The table below lists the minimum direct gap, electron affinity and ionisation energy of 14 films with (010) faces, as they were calculated with PBE in GPAW. Relaxation of the crystal structures had been carried out earlier, with r2SCAN.

| crystal | crystal structure | film | minimum direct gap (eV) | electron affinity (eV) | ionisation energy (eV) |
|---|---|---|---|---|---|
| GeSnTe2(010) | Cm | 12.9 Å | 0.8 | 4.035 | 4.693 |
| Al2GaSb2As(010) | Imm2 | 19.1 Å | 0.7 | 4.242 | 4.774 |
| Zn2SnO4(010) | Pbam | 14.6 Å | 1.3 | 4.820 | 6.163 |
| Ta2O5(010) | Cmmm | 19.7 Å | 1.8 | 4.787 | 5.587 |
| SiGe3(010) | Imm2 | 13.1 Å, H-capped | 0.4 | 3.809 | 4.243 |
| CaC2(010) | C2/c | 4.1 Å | 3.5 | 2.514 | 5.894 |
| Ga3Sb2As(010) | Imm2 | 6.3 Å | 0.6 | 4.652 | 4.802 |
| AlGaIn2P4(010) | Cm | 10.1 Å | 1.5 | 4.129 | 5.290 |
| Zn2BeSeS2(010) | Imm2 | 22.2 Å | 2.6 | 3.206 | 5.842 |
| CdSb(010) | Pbca | 8.3 Å | 0.9 | 3.785 | 4.463 |
| AlAgO2(010) | Pna2_1 | 10.3 Å | 1.0 | 4.987 | 5.808 |
| SnSiO4(010) | Cmmm | 16.1 Å | 1.5 | 5.447 | 6.958 |
| In3AsPN(010) | Cm | 8.1 Å | 1.0 | 4.135 | 4.988 |
| Al2GaAs3(010) | Imm2 | 6.1 Å | 0.7 | 4.693 | 5.095 |

The minimum direct gap ranged from 0.4 eV for SiGe3(010) to 3.5 eV for CaC2(010). The minimum direct gap and the ionisation energy went largely together: a larger minimum direct gap usually came with a higher ionisation energy.

This did not hold for Ta2O5(010) and Zn2SnO4(010). The minimum direct gap of Ta2O5(010) was larger (1.8 eV against 1.3 eV), while its ionisation energy was lower (5.587 eV against 6.163 eV). Similarly, CdSb(010) showed a larger minimum direct gap than Ga3Sb2As(010) (0.9 eV and 0.6 eV, respectively) and nevertheless an ionisation energy that was lower (4.463 eV and 4.802 eV). Crystals that contain arsenic, of which there were 4, had a mean minimum direct gap of 0.8 eV, compared with 1.5 eV for all others.